Volume per atom and degree of spin polarisation near the Fermi level computed for a set of crystals of space group P3m1 that contain selenium

Below are the calculated volume per atom and degree of spin polarisation near the Fermi level of 7 crystals of space group P3m1 that contain selenium. The calculations used rev-vdW-DF2 as implemented in VASP 6.6.1.

| crystal | volume per atom (Å³) | degree of spin polarisation (%) |
|---|---|---|
| VPtSe2S2 | 19.4 | 71.4 |
| TiVPtSe6 | 21.1 | 46.8 |
| PtReSe4 | 21.6 | 77.5 |
| ZrVPtSe6 | 22.1 | 63.2 |
| HfVPtSe6 | 22.2 | 67.1 |
| VGe2SbSe5 | 23.0 | 97.5 |
| InFeTeSe | 25.5 | 48.9 |

No clear connection between volume per atom and degree of spin polarisation near the Fermi level can be seen among these crystals. The degree of spin polarisation near the Fermi level ranges from 46.8 % for TiVPtSe6 to 97.5 % for VGe2SbSe5.